Here we compare formation energy and mean nearest-neighbour distance for 15 crystals of space group Fm-3m. The values come from calculations with SCAN+rVV10, run in VASP. The formula fixes the mean atomic mass. It is not an output of the calculations.

| crystal | formation energy (eV/atom) | mean nearest-neighbour distance (Å) | mean atomic mass (u) |
|---|---|---|---|
| Cd6Mo | 0.141 | 2.9594 | 110 |
| Ga6Mo | 0.068 | 2.7370 | 73 |
| Ta3Nb | 0.000 | 2.8349 | 159 |
| Zn6Mo | -0.023 | 2.6752 | 70 |
| Ta3Mo | -0.073 | 2.7981 | 160 |
| Ta3Ru | -0.275 | 2.7617 | 161 |
| PbF3 | -2.191 | 2.1192 | 66 |
| LaTaSn2O6 | -2.254 | 2.2176 | 65 |
| GeF3 | -2.412 | 1.8567 | 32 |
| ScTaSn2O6 | -2.466 | 2.1601 | 56 |
| SnF3 | -2.539 | 2.0275 | 44 |
| SiF3 | -2.742 | 1.7552 | 21 |
| Ba2LaSbO6 | -2.987 | 2.2339 | 63 |
| Ba2LuSbO6 | -3.073 | 2.1993 | 67 |
| HfVF6 | -3.738 | 1.9887 | 43 |

As a rule, a larger mean nearest-neighbour distance goes with a higher formation energy. Some crystals may not follow it. Not every crystal fits. Ba2LuSbO6 has a larger mean nearest-neighbour distance than GeF3 (2.1993 Å against 1.8567 Å), but a lower formation energy (-3.073 eV/atom against -2.412 eV/atom).

Whether each crystal can be made is a separate question. Calculations like these leave it open. Some of the crystals exist only on paper.